For 17 tin vacancies we calculated the outward shift of the neighbours and maximum shift of a host atom with PET-OMAD-S in UPET, and the table collects those values.

```
crystal     crystal structure                                                                  defect  mean outward shift of neighbours (Å)  max. shift of a host atom (Å)
GeSn2Te2Se               P3m1                             Sn vacancy (next to 6 Te), cell of 23 atoms                                -0.054                          0.258
Au5Sn                     R32                                            Sn vacancy, cell of 23 atoms                                -0.074                          0.085
SiGeSn                     Pm              Sn vacancy (next to 2 Ge, 1 Si and 1 Sn), cell of 23 atoms                                -0.529                          0.743
AgSnSe2                  R-3m                                            Sn vacancy, cell of 27 atoms                                 0.167                          0.191
Ge2Sn3C                  P3m1                              Sn vacancy (next to 1 C), cell of 23 atoms                                 0.029                          0.675
SiSn                      R3m                    Sn vacancy (next to 1 Si and 3 Sn), cell of 31 atoms                                -0.531                          0.622
Sn4TeS7                     –                       Sn vacancy (next to 6 S), sheet, cell of 35 atoms                                -0.292                          0.862
Si4GeSn                   P-1                                            Sn vacancy, cell of 35 atoms                                -0.538                          0.982
Sn3TeSe2                 Immm                              Sn vacancy (site 2 of 2), cell of 29 atoms                                 0.012                          0.184
Na2HgSn                 F-43m                                            Sn vacancy, cell of 31 atoms                                -0.265                          0.573
SiGe4Sn                    C2                                            Sn vacancy, cell of 23 atoms                                -0.190                          0.623
SnPb3Se4                Pm-3m                                            Sn vacancy, cell of 31 atoms                                 0.146                          0.146
LaSn3              Cu3Au type                                            Sn vacancy, cell of 31 atoms                                -0.015                          0.024
Ti2SnC               P6_3/mmc  Sn vacancy, +1.6% biaxial strain in the (0001) plane, cell of 31 atoms                                 0.009                          0.028
AuSn                NiAs type                                            Sn vacancy, cell of 31 atoms                                 0.059                          0.114
Si9GeSn4                  R3m                              Sn vacancy (site 2 of 4), cell of 41 atoms                                -0.526                          0.578
SiGe2Sn                  P3m1                                            Sn vacancy, cell of 35 atoms                                -0.609                          0.708
```

For outward shift of the neighbours, the two ends are the Sn vacancy in AgSnSe2 at 0.167 Å and the Sn vacancy in SiGe2Sn at -0.609 Å. Now compare outward shift of the neighbours with maximum shift of a host atom: crystals with a larger outward shift of the neighbours mostly have a smaller maximum shift of a host atom. Not every crystal fits, though. The Sn vacancy in AgSnSe2 has an outward shift of the neighbours of 0.167 Å against -0.015 Å for the Sn vacancy in LaSn3, but its maximum shift of a host atom, at 0.191 Å, is larger than the 0.024 Å of the Sn vacancy in LaSn3. Take the 6 crystals that contain silicon. Their mean outward shift of the neighbours is -0.487 Å. For the remaining crystals it's -0.025 Å.